Calculated values of the volume per atom and product of resistivity and mean free path are presented for 8 crystals of two elements. The calculations were carried out with the unnamed plane-wave code at the r2SCAN level. The mean atomic mass listed in the table is obtained from the composition alone and not from the calculations.

```
crystal             volume per atom (Å³)  resistivity × mean free path (×10⁻¹⁶ Ω m²)  mean atomic mass (u)
PtTe (NiAs type)                    21.9                                        8.41                 161.3
SrAg5 (P6/mmm)                      21.6                                       11.95                 104.5
PtGe (wurtzite)                     18.1                                       15.03                 133.9
LuPt3 (Cu3Au type)                  16.6                                       10.06                 190.1
NbIr (Pmma)                         15.9                                        7.05                 142.6
Pd3Pt (P-6m2)                       15.1                                        4.89                 128.6
WN (Cm)                             10.9                                       43.35                  98.9
ScC2 (P6/mmm)                        8.4                                        7.11                  23.0
```

The largest product of resistivity and mean free path in the table belongs to WN (43.35 ×10⁻¹⁶ Ω m²), and the smallest to Pd3Pt (4.89 ×10⁻¹⁶ Ω m²). Within this set, the volume per atom shows no evident dependence on the product of resistivity and mean free path. For NbIr and ScC2, the product of resistivity and mean free path differs only slightly (7.05 ×10⁻¹⁶ Ω m² versus 7.11 ×10⁻¹⁶ Ω m²), while the volume per atom differs clearly (15.9 Å³ versus 8.4 Å³).